Minimum direct gap, formation energy and mean nearest-neighbour distance, computed for crystals of space group P-6m2

Listed here are 8 crystals of space group P-6m2 with their minimum direct gap, formation energy and mean nearest-neighbour distance. The values come from calculations with r2SCAN+D3(BJ), run in the unnamed code. Mean atomic masses in the table come directly from the formulas, not from the calculations.

```
crystal   minimum direct gap (eV)  formation energy (eV/atom)  mean atomic mass (u)  mean nearest-neighbour distance (Å)
Y2ScAlO6                      3.6                       −3.73                 34.57                                 2.01
GaInTeSe                      0.7                       −0.54                 97.78                                 2.60
K3Na3Bi2                      0.4                       −0.48                 75.53                                 3.36
SiGeO4                        5.1                       −2.30                 27.45                                 1.63
InS                           1.2                       −0.76                 73.44                                 2.52
InSe                          0.8                       −0.67                 96.90                                 2.64
MoTeSe                        0.5                       −0.50                100.84                                 2.62
InTe                          0.8                       −0.45                121.21                                 2.81
```

In most cases, a crystal whose mean nearest-neighbour distance is larger also has a higher formation energy. Compared with SiGeO4, Y2ScAlO6 has a larger mean nearest-neighbour distance, 2.01 Å against 1.63 Å. Even so, its formation energy of −3.73 eV/atom is lower than that of SiGeO4, −2.30 eV/atom. Down one group of the periodic table, with only one element changed, the mean nearest-neighbour distance rises at each step: InS 2.52 Å, InSe 2.64 Å, InTe 2.81 Å.